This table covers density, maximum zone-centre phonon frequency without LO shift, minimum optical phonon frequency and transverse speed of sound for 10 crystals that contain lead. The numbers come from calculations. They were run in the unnamed code with LDA.

```
crystal             density (g/cm³)  max. phonon at Γ, no LO shift (cm⁻¹)  min. optical phonon at Γ (cm⁻¹)  transverse speed of sound (km/s)
CsPbBr2Cl (P4/mmm)             4.81                                152.85                              -46                               1.4
MoPb2 (P6_222)                13.44                                162.70                               51                               1.9
Pb4ICl7 (Pm)                   6.57                                216.43                               24                               1.4
Mn3Ge2Pb (P6/mmm)              9.39                                322.75                               80                               3.1
Si2Pb3C (I-4m2)                7.64                                426.68                               35                               1.9
TiRuPb2O6 (P4/mmm)             9.36                                750.27                              -52                               3.1
SrSn2PbO6 (P4/mmm)             7.99                                764.83                              -94                               3.5
HfSnPb2O6 (C2/m)              10.14                                779.88                              -32                               2.8
CaSn2PbO6 (P4/mmm)             7.50                                809.79                             -142                               3.5
HfTi2Pb3O9 (Cm)                9.15                                829.60                               34                               2.2
```

A higher transverse speed of sound mostly goes with a higher maximum zone-centre phonon frequency without LO shift. The link is not strict. Not every pair fits. SrSn2PbO6 has the higher transverse speed of sound, 3.5 km/s compared with 2.2 km/s for HfTi2Pb3O9. Its maximum zone-centre phonon frequency without LO shift, 764.83 cm⁻¹, is lower than the 829.60 cm⁻¹ of HfTi2Pb3O9. Averages help here. The 3 crystals that contain tin reach a mean transverse speed of sound of 3.3 km/s. The rest give a mean of 2.1 km/s. The table lists frequencies as negative numbers in some rows. By convention, a negative value marks an imaginary frequency. So the structure is not stable in this form.